The numbers below are calculated, not measured. They give maximum atomic spin moment, formation energy and volume per atom for 6 crystals that contain fluorine, from PBE+U runs in VASP. The mean atomic mass only depends on the formula. It isn't one of the calculated values.

| crystal | max. spin moment of an atom (μB) | formation energy (eV/atom) | mean atomic mass (u) | volume per atom (Å³) |
|---|---|---|---|---|
| K3Ni2F7 (I4/mmm) | 1.82 | −2.73 | 30.6 | 14.7 |
| Na3CdNi2F9 (P4/mmm) | 1.85 | −2.52 | 31.3 | 14.4 |
| SrCoF4 (I4/mcm) | 2.79 | −3.25 | 37.1 | 14.9 |
| LiMnOF3 (P2_1) | 3.13 | −2.56 | 22.5 | 11.4 |
| Na2GaFeF7 (Imma) | 3.78 | −2.90 | 27.7 | 13.4 |
| ScMn2F8 (I-42m) | 4.34 | −3.30 | 27.9 | 12.0 |

For maximum atomic spin moment, ScMn2F8 is at the top with 4.34 μB. K3Ni2F7 is at the bottom with 1.82 μB. Crystals with a larger maximum atomic spin moment mostly have a smaller volume per atom. It's a tendency, not a rule. K3Ni2F7 and SrCoF4 are a counterexample. With 2.79 μB against 1.82 μB, SrCoF4 has the larger maximum atomic spin moment. But its volume per atom is larger: 14.9 Å³, against 14.7 Å³ for K3Ni2F7.

Keep in mind that some of these crystals exist only on paper. The calculations do not tell us whether all of them can be made.